# Calculated band gap and effective electron mass for crystals of three elements

The table below lists the band gap and effective electron mass of 10 crystals of three elements, calculated with r2SCAN+rVV10 in VASP. All calculations used structures that had previously been relaxed with PBEsol. Mean atomic masses are also listed. They follow from the formula of each crystal rather than from the calculations.

```
crystal            mean atomic mass (u)  band gap (eV)  electron mass (mₑ)
ZrSO (I-4m2)                      46.43          0.594                 0.2
RbInTe2 (I4/mcm)                 113.87          1.387                 0.3
Ba3Mn2O8 (R-3m)                   49.99          1.600                 1.7
ZrSnS4 (I-4)                      56.36          1.747                 0.6
Ti3GeO8 (Immm)                    28.69          1.872                 0.9
HfSn3O8 (Immm)                    55.22          2.353                 0.3
YIn3O6 (R3)                       52.94          2.611                 0.3
Al2Ga3N5 (Cm)                     33.32          3.042                 0.2
SnSiO4 (P2_12_12)                 35.13          3.241                 0.3
Al2SiO5 (Pnnm)                    20.26          5.444                 0.5
```

Within this set, the band gap shows no evident dependence on the effective electron mass.